**Calculated defect formation energy and density of states near the Fermi level of lead vacancies**

Calculated values of the defect formation energy and density of states near the Fermi level for 14 lead vacancies are summarized below. The calculations used PBEsol as implemented in VASP.

| crystal | crystal structure | defect | defect formation energy (eV) | DOS within 0.4 eV of the Fermi level (states/eV per atom) |
|---|---|---|---|---|
| Nb3Pb | Pm-3n | Pb vacancy, cell of 31 atoms | 3.657 | 1.20 |
| Zr3Hf2Pb | P-6m2 | Pb vacancy, cell of 23 atoms | 1.703 | 1.01 |
| Y5Pb3 | P6_3/mcm | Pb vacancy, cell of 31 atoms | 3.299 | 0.80 |
| CaNi4Si2Pb | P-6m2 | Pb vacancy, cell of 31 atoms | 1.887 | 0.60 |
| Y2Pd2Pb | P4/mbm | Pb vacancy, cell of 29 atoms | 2.356 | 0.58 |
| Pb5Sb | R32 | Pb vacancy (next to 10 Pb and 2 Sb), cell of 23 atoms | 0.451 | 0.55 |
| Ru4Pb4O13 | F-43m | Pb vacancy, cell of 41 atoms | 2.023 | 0.55 |
| Mg4PbAs2P2 | P4/mmm | Pb vacancy, cell of 35 atoms | 2.276 | 0.52 |
| PdPb2 | I4/mcm | Pb vacancy, cell of 23 atoms | 1.072 | 0.47 |
| Li3Pb | Fm-3m | Pb vacancy, cell of 31 atoms | 1.432 | 0.33 |
| NbPbO3 | cubic perovskite | Pb vacancy, cell of 39 atoms | -1.639 | 0.32 |
| SiGe2Pb3 | P3m1 | Pb vacancy (next to 4 Ge), cell of 23 atoms | 0.604 | 0.31 |
| Ge7Pb | P3m1 | Pb vacancy, cell of 31 atoms | 0.359 | 0.26 |
| Na2CdPb | F-43m | Pb vacancy, cell of 31 atoms | 1.075 | 0.26 |

Crystals with a higher density of states near the Fermi level tend to have a higher defect formation energy as well, although the trend is not strict. An example that departs from the trend is the Pb vacancy in Pb5Sb. Its density of states near the Fermi level of 0.55 states/eV per atom lies above the 0.33 states/eV per atom of the Pb vacancy in Li3Pb, yet its defect formation energy is lower: 0.451 eV against 1.432 eV. The energies of the defects, which are neutral, are calculated for exchange of atoms with the pure elements.